We calculated the band gap and mean nearest-neighbour distance of 6 crystals that contain oxygen with PBEsol, using Quantum ESPRESSO 7.5, and collected the results in the table below.

| crystal | structure | band gap (eV) | mean nearest-neighbour distance (Å) |
|---|---|---|---|
| Ti2GeSnO8 | P3 | 3.657 | 1.784 |
| Zn2Al2O5 | P6_3/mmc | 2.069 | 1.915 |
| Ga2CuO4 | spinel | 0.000 | 1.973 |
| Ca2ScNbO6 | P4/mmm | 1.417 | 2.096 |
| Sr2TaRuO6 | P4/mmm | 0.000 | 2.106 |
| TiTaPb2O6 | P4/mmm | 0.000 | 2.133 |

There is a tendency for a larger band gap to come with a smaller mean nearest-neighbour distance, with some exceptions. One exception is Ca2ScNbO6 compared with Ga2CuO4: Ca2ScNbO6 has the larger band gap of the two (1.417 eV against 0.000 eV), yet its mean nearest-neighbour distance is larger (2.096 Å against 1.973 Å).